Let's start with the table. It has 15 films with (010) faces that contain phosphorus, and the band gap, electron affinity and ionisation energy for each come from calculations with HSE06@PBE in GPAW 26.7.0. We took the structures as relaxed with PBEsol and then ran the calculations on them.

\begin{tabular}{lrrrrr}
\hline
crystal & crystal structure & film & band gap (eV) & electron affinity (eV) & ionisation energy (eV) \\
\hline
AlGa2In3As3P3(010) & Cm & 12.2 Å & 1.6 & 3.76 & 5.377 \\
Al6SbAs3P2(010) & Cm & 18.1 Å & 1.3 & 4.19 & 5.490 \\
AlGa4InAs2P4(010) & Cm & 17.8 Å & 1.4 & 4.13 & 5.551 \\
AlGa3As2P2(010) & Cm & 5.9 Å & 0.9 & 4.76 & 5.669 \\
AlGaInP3(010) & Imm2 & 5.9 Å & 1.0 & 4.73 & 5.756 \\
AlGa2As2P(010) & Imm2 & 5.9 Å & 0.9 & 4.83 & 5.779 \\
AlGa5P6(010) & Cm & 17.3 Å & 1.7 & 4.11 & 5.823 \\
Al3As2P(010) & Cc & 17.9 Å & 1.6 & 4.22 & 5.845 \\
Al5As4P(010) & Cm & 8.0 Å & 1.8 & 4.00 & 5.849 \\
Al2In3SbP4(010) & Cm & 4.1 Å & 2.3 & 3.61 & 5.903 \\
AlGa2In2P5(010) & Cm & 4.0 Å & 2.6 & 3.40 & 6.033 \\
Al5As2P3(010) & Imm2 & 9.8 Å & 1.6 & 4.43 & 6.057 \\
AlB3PN3(010) & Cm & 5.6 Å & 2.9 & 3.19 & 6.130 \\
Al3Ga2P4N(010) & Cm & 3.7 Å & 3.1 & 3.24 & 6.363 \\
AlGaPN(010) & Cm & 3.5 Å & 3.6 & 2.80 & 6.434 \\
\hline
\end{tabular}

Now compare band gap with electron affinity: crystals with a larger band gap mostly have a smaller electron affinity. If you compare AlGa5P6(010) with AlGa2In3As3P3(010), it goes against the trend. AlGa5P6(010) has the larger band gap (1.7 eV against 1.6 eV), and still its electron affinity (4.11 eV) is larger than that of AlGa2In3As3P3(010) (3.76 eV). The 3 crystals that contain nitrogen have a mean band gap of 3.2 eV, and the rest have one of 1.6 eV.